Elastic constant C13, elastic constant C11 and shear modulus of crystals that contain germanium

Using SevenNet at the SevenNet-0 level, we have calculated the elastic constant C13, elastic constant C11 and shear modulus of 14 crystals that contain germanium, and the table below sets them side by side.

| crystal | C13 (GPa) | C11 (GPa) | shear modulus (GPa) |
|---|---|---|---|
| GeSn3TeS7 (R3m) | 22.40 | 54.43 | 16.4 |
| SiGe11 (P3m1) | 37.44 | 70.22 | 17.4 |
| Si5Ge2Pb (R3m) | 41.22 | 88.51 | 9.6 |
| ZnGeAs2 (I-42d) | 48.59 | 74.20 | 17.3 |
| SiGe (wurtzite) | 52.13 | 116.97 | 32.4 |
| LaNi2SiGe (I4mm) | 90.57 | 175.50 | 36.0 |
| Si7GeC8 (P3m1) | 93.08 | 379.27 | 119.8 |
| Si4GeC5 (R3m) | 94.38 | 386.60 | 115.8 |
| Si4GeSnC4 (R3m) | 94.69 | 248.00 | 64.8 |
| Si4GeSnC4 (P3m1) | 101.10 | 233.68 | 60.8 |
| YTaGe2O8 (I-4) | 130.35 | 344.04 | 69.7 |
| Zr3Co3SiGe2 (P-6) | 136.63 | 205.31 | 49.8 |
| W3MoSi7Ge (I4mm) | 163.04 | 257.90 | 57.8 |
| InFe2Co4Ge (R-3m) | 172.74 | 260.96 | 43.3 |

The shear modulus is highest for Si7GeC8, where it reaches 119.8 GPa, and lowest for Si5Ge2Pb, where it comes to 9.6 GPa. In most cases, a crystal with a higher elastic constant C11 also has a higher shear modulus, though this should be read as a tendency rather than a strict rule. The tendency does not hold for InFe2Co4Ge and Si4GeSnC4 (P3m1). With a higher elastic constant C11 (260.96 GPa against 233.68 GPa), InFe2Co4Ge still has a lower shear modulus (43.3 GPa against 60.8 GPa).